### Results for crystals that contain carbon: Fermi velocity, volume per atom and maximum zone-centre phonon frequency without LO shift

The following table gives calculated values for 6 crystals that contain carbon: the Fermi velocity, volume per atom and maximum zone-centre phonon frequency without LO shift, obtained with PBEsol in the unnamed plane-wave code.

| crystal | mean Fermi velocity (×10⁵ m/s) | volume per atom (Å³) | max. phonon at Γ, no LO shift (cm⁻¹) |
|---|---|---|---|
| TiMoC2 (P-6m2) | 5.74 | 11.68 | 709.93 |
| TiC2 (P6/mmm) | 5.02 | 7.68 | 1135.86 |
| MoSiC (I4mm) | 4.80 | 11.40 | 467.32 |
| HfMoCN (P3m1) | 3.59 | 10.95 | 717.07 |
| Zr2PC (P-3m1) | 3.18 | 15.28 | 516.90 |
| HfVSiC (P4/mmm) | 3.10 | 13.80 | 541.95 |

On the whole, the volume per atom and the maximum zone-centre phonon frequency without LO shift move in opposite directions: where the volume per atom is larger, the maximum zone-centre phonon frequency without LO shift is mostly lower. The trend does not hold for HfVSiC and MoSiC. Although HfVSiC has the larger volume per atom, 13.80 Å³ compared with 11.40 Å³, its maximum zone-centre phonon frequency without LO shift of 541.95 cm⁻¹ is higher than that of MoSiC, 467.32 cm⁻¹. The largest volume per atom belongs to Zr2PC, at 15.28 Å³. The smallest volume per atom belongs to TiC2, at 7.68 Å³.